## Films with (11-20) faces that contain oxygen: electron affinity, surface energy and ionisation energy

This section looks at 11 films with (11-20) faces that contain oxygen. For each of them, the electron affinity, surface energy and ionisation energy were calculated with PBEsol, using GPAW.

```
crystal          crystal structure    film  electron affinity (eV)  surface energy (J/m²)  ionisation energy (eV)
MgZnCdO3(11-20)               P3m1   7.7 Å                    4.29                    1.6                    5.23
MgO(11-20)                wurtzite   9.9 Å                    2.57                    1.5                    5.71
CuRhO2(11-20)                 R-3m   9.2 Å                    4.59                    1.4                    4.60
Y2O3(11-20)                  P-3m1   3.6 Å                    1.74                    1.3                    4.60
MgZnO2(11-20)                 P3m1   6.5 Å                    3.59                    1.2                    5.82
LaLuO3(11-20)                 P3m1   7.5 Å                    1.37                    1.1                    4.21
CuScO2(11-20)             P6_3/mmc   6.4 Å                    2.17                    1.1                    4.41
SrMoSnO6(11-20)               P312   8.0 Å                    5.65                    0.8                    7.12
InCuO2(11-20)                 P3m1   6.9 Å                    4.70                    0.7                    4.72
Ag6TeO6(11-20)                 R-3  10.3 Å                    4.88                    0.7                    5.13
Cs2O(11-20)                   R-3m   4.1 Å                    1.23                    0.1                    2.15
```

Crystals with a higher ionisation energy mostly have a larger electron affinity as well, although this is a tendency and not a strict rule. MgO(11-20) departs from this tendency: its ionisation energy is higher than that of CuRhO2(11-20) (5.71 eV against 4.60 eV), yet its electron affinity is smaller (2.57 eV against 4.59 eV).